We calculated the maximum gap near the Fermi level and maximum atomic spin moment of 11 point defects in crystals that contain vanadium at the r2SCAN level with VASP. The values are listed in the table below.

| crystal | crystal structure | defect | max. gap near the Fermi level (eV) | max. spin moment of an atom (μB) |
|---|---|---|---|---|
| LiVMnO4 | Cmcm | 4.17% N | 0.8 | 4.44 |
| KVH3 | cubic perovskite | Cr-doped, cell of 40 atoms | 0.8 | 3.79 |
| Mg2VO3 | Immm | V vacancy, cell of 47 atoms | 2.2 | 2.52 |
| TiVO3 | R3c | O vacancy, cell of 39 atoms | 0.5 | 2.28 |
| HfTi2VO8 | Pm | O vacancy (site 4 of 8), cell of 23 atoms | 1.4 | 1.72 |
| LiV2O5 | Pnma | W-doped, cell of 32 atoms | 1.7 | 1.64 |
| MgV2O6 | C2/m | O vacancy (2-fold site), cell of 26 atoms | 1.9 | 1.61 |
| Mg2V2O7 | P-1 | 7.14% As | 0.9 | 0.89 |
| Ba3V2O8 | R-3m | Hf-doped, cell of 26 atoms | 3.4 | 0.35 |
| LaVO4 | I4_1/amd | 25% W | 3.1 | 0.24 |
| ScVO4 | I4_1/a | 10% Pb | 2.6 | 0.10 |

- The maximum gap near the Fermi level ranges from 0.5 eV for the O vacancy in TiVO3 to 3.4 eV for Hf-doped Ba3V2O8.
- There is a general tendency for the maximum atomic spin moment to decrease as the maximum gap near the Fermi level increases.
- The trend does not hold for the V vacancy in Mg2VO3 and Mg2V2O7 with 7.14% As. The maximum gap near the Fermi level is larger for the V vacancy in Mg2VO3 (2.2 eV) than for Mg2V2O7 with 7.14% As (0.9 eV), but the maximum atomic spin moment of the V vacancy in Mg2VO3, 2.52 μB, is larger than the 0.89 μB of Mg2V2O7 with 7.14% As.